Data brief: mean nearest-neighbour distance and surface energy of films that contain titanium

Below are mean nearest-neighbour distance and surface energy of 19 films that contain titanium. None of the values is measured. They were computed in SevenNet with SevenNet-l3i5.

\begin{tabular}{lrrrr}
\hline
crystal & crystal structure & film & mean nearest-neighbour distance (Å) & surface energy (J/m²) \\
\hline
TiSiO4(100) & Pmn2\_1 & 5.7 Å & 1.71 & 0.7 \\
TiSiC2(11-20) & P3m1 & 8.1 Å & 1.88 & 1.6 \\
TiC(110) & zinc blende & 10.0 Å & 2.00 & 1.8 \\
Sr2TiNbO6(100) & I4/m & 5.6 Å & 2.02 & 0.8 \\
TiMoN(110) & Imma & 7.4 Å & 2.02 & 2.2 \\
Ti2O3(001) & Pnma & 16.4 Å & 2.02 & 1.6 \\
ZrTi3CrN5(110) & I4mm & 8.6 Å & 2.02 & 1.1 \\
HfTi2N3(10-10) & P-3m1 & 10.6 Å & 2.06 & 2.3 \\
TiN(001) & rock salt & 10.6 Å & 2.08 & 1.7 \\
TiNbS4(010) & Cmmm & 8.4 Å & 2.37 & 0.1 \\
TiS(11-20) & WC type & 8.2 Å & 2.45 & 1.4 \\
Ti3Se4(0001) & P6\_3/m & 7.1 Å & 2.48 & 0.7 \\
TiNbAl2Ru4(10-10) & R-3m & 5.0 Å & 2.49 & 2.4 \\
TiNbSi4(110) & F222 & 6.2 Å & 2.51 & 2.3 \\
HfTiSi4(010) & Amm2 & 5.4 Å & 2.54 & 2.0 \\
TiTaRu2(110) & Heusler & 8.8 Å & 2.62 & 1.6 \\
TiMo(010) & Cmmm & 11.6 Å & 2.71 & 1.9 \\
TiAl3(100) & I4/mmm & 3.8 Å & 2.72 & 1.5 \\
TiAl2(010) & Cmmm & 18.2 Å & 2.73 & 1.4 \\
\hline
\end{tabular}

The mean nearest-neighbour distance and the surface energy show no clear relation in this table. TiS(11-20) and TiNbAl2Ru4(10-10) have nearly the same mean nearest-neighbour distance: 2.45 Å and 2.49 Å. Their surface energies differ clearly: 1.4 J/m² and 2.4 J/m². The surface energy spans from 0.1 J/m² for TiNbS4(010) to 2.4 J/m² for TiNbAl2Ru4(10-10). Of the crystals listed, 3 contain oxygen. On average, their surface energy is 1.0 J/m². For the others it is 1.6 J/m².